# Table of distance to the site's neighbours and change in volume per atom for point defects in crystals that contain cadmium

The distance to the site's neighbours and change in volume per atom of 6 point defects in crystals that contain cadmium were calculated with r2SCAN in the unnamed plane-wave code and are tabulated below.

```
crystal,crystal structure,defect,mean distance to neighbours (Å),change in volume (%)
CdSbO3,R3,"Al-doped, cell of 40 atoms",2.041,-2.284
CaCdC2O6,R-3,"Ag-doped, cell of 40 atoms",2.338,-0.685
ThCd2,P6/mmm,8.33% In,2.951,0.422
Cd3As2,P4_2/nmc,"Te-doped, cell of 40 atoms",3.050,1.996
CdS,zinc blende,3.7% I,2.976,2.105
Mg2ZnCdO4,P3m1,"F-doped, cell of 32 atoms",2.226,1.746
```

Al-doped CdSbO3 has the smallest distance to the site's neighbours (2.041 Å), and Te-doped Cd3As2 the largest (3.050 Å). Distance to the site's neighbours and change in volume per atom tend to rise together, a larger distance to the site's neighbours mostly going with a larger change in volume per atom.

Although the distance to the site's neighbours of Ag-doped CaCdC2O6 is larger than that of F-doped Mg2ZnCdO4 (2.338 Å against 2.226 Å), its change in volume per atom is smaller (-0.685 % against 1.746 %). Crystals that contain oxygen, 3 in number, average a distance to the site's neighbours of 2.202 Å, the others 2.992 Å.